## Point defects in crystals that contain strontium and their calculated maximum shift of a host atom and density of states near the Fermi level

We used the unnamed code with PBEsol to calculate the maximum shift of a host atom and density of states near the Fermi level of 11 point defects in crystals that contain strontium, and the table summarizes what came out.

```
crystal     crystal structure                                      defect  max. shift of a host atom (Å)  DOS within 0.4 eV of the Fermi level (states/eV per atom)
Sr3NbAl2O9              P-3m1         Sr-on-Al antisite, cell of 45 atoms                          0.601                                                       0.37
SrGa2Au2               P4/nmm  Ga vacancy (5-fold site), cell of 29 atoms                          0.280                                                       0.45
SrAg2Si2               I4/mmm         Ag-on-Si antisite, cell of 25 atoms                          0.175                                                       0.33
Sr4AlMoO8                Cmmm  O vacancy (next to 1 Al), cell of 27 atoms                          0.271                                                       0.27
Sr2TiMoO6                I4/m   O vacancy (site 1 of 2), cell of 29 atoms                          0.088                                                       0.39
SrRuO3                   Cmcm   O vacancy (5-fold site), cell of 29 atoms                          0.122                                                       0.62
BaSrRu2O6                Amm2            O interstitial, cell of 31 atoms                          0.749                                                       0.56
Sr2Cd5Pt5                Amm2                Sr vacancy, cell of 35 atoms                          0.731                                                       0.39
Sr2VO4                 I4/mmm            V interstitial, cell of 36 atoms                          0.370                                                       0.30
BaSrRh4Ge4               C2/m           Rh interstitial, cell of 31 atoms                          0.501                                                       0.36
SrPt3P                 P4/nmm           Ar interstitial, cell of 31 atoms                          0.626                                                       0.34
```

Across the table, the maximum shift of a host atom ranges from 0.088 Å for the O vacancy in Sr2TiMoO6 to 0.749 Å for the O interstitial in BaSrRu2O6. We see no clear connection between the maximum shift of a host atom and the density of states near the Fermi level among these crystals.